Below are the calculated distance to the site's neighbours and change in volume per atom of 13 point defects in crystals that contain cadmium. All values come from PBE calculations in VASP 6.6.1.

| crystal | crystal structure | defect | mean distance to neighbours (Å) | change in volume (%) |
|---|---|---|---|---|
| Mg2CdAs2 | P-4m2 | 12.5% Ag | 3.104 | -0.3 |
| CdTe | wurtzite | 25% Bi, −3% biaxial strain in the (0001) plane | 2.960 | 2.9 |
| ZnCd2TeSeS | Pmm2 | Cl-doped, cell of 24 atoms | 2.896 | 3.9 |
| CdHg6Te5Se2 | R3m | 20% Sb | 2.837 | -0.8 |
| CdSnS3 | R-3 | Bi-doped, cell of 30 atoms | 2.789 | 2.6 |
| CdSe | zinc blende | In-doped, cell of 32 atoms | 2.746 | 1.1 |
| Li2CdPd | Heusler | 25% In | 2.746 | -0.2 |
| Cd3HgTe4 | R3m | 25% As | 2.697 | -5.6 |
| HgCdTe2 | P-4m2 | 12.5% Al | 2.692 | -0.4 |
| HgCdSe2 | P-4m2 | Ga-doped, +0.5% biaxial strain in the (001) plane, cell of 32 atoms | 2.510 | -0.6 |
| Mg2ZnCdS4 | I-42m | Mn-doped, +1.2% biaxial strain in the (001) plane, cell of 32 atoms | 2.412 | 0.3 |
| MnCdO2 | R-3m | Bi-doped, cell of 28 atoms | 2.387 | 4.7 |
| CdSO4 | Pmn2_1 | Li-doped, cell of 24 atoms | 2.245 | -2.2 |

No clear link between the distance to the site's neighbours and the change in volume per atom is apparent in these data. Among these crystals, the distance to the site's neighbours is largest for Mg2CdAs2 with 12.5% Ag, at 3.104 Å, and smallest for Li-doped CdSO4, at 2.245 Å.